## Calculated minimum direct gap, lattice parameter a and density for crystals of space group Pm-3m that contain oxygen

The table lists minimum direct gap, lattice parameter a and density for 10 crystals of space group Pm-3m that contain oxygen, calculated with r2SCAN in VASP.

```
crystal  minimum direct gap (eV)  a (Å)  density (g/cm³)
Mg3ZnO4                     4.32   4.22              4.5
Mg3CdO4                     3.88   4.39              4.9
Na3ClO                      2.72   4.46              2.3
Ca3ZnO4                     1.75   4.69              4.0
Li3AuO                      1.29   3.92              6.5
Hf3SnO8                     1.16   5.05             10.1
K3AuO                       0.77   5.23              3.8
SrCd3O4                     0.64   4.84              7.2
Rb3AuO                      0.37   5.52              4.6
Ca3SnO                      0.15   4.83              3.8
```

Crystals with a larger minimum direct gap mostly have a smaller lattice parameter a. The tendency does not hold for K3AuO and Ca3SnO. The minimum direct gap of K3AuO is larger, at 0.77 eV against 0.15 eV, but its lattice parameter a is larger: 5.23 Å against 4.83 Å.

The largest minimum direct gap in the table belongs to Mg3ZnO4, at 4.32 eV. At the other end is Ca3SnO, with 0.15 eV. The 3 crystals that contain gold have a mean minimum direct gap of 0.81 eV. The others average 2.09 eV.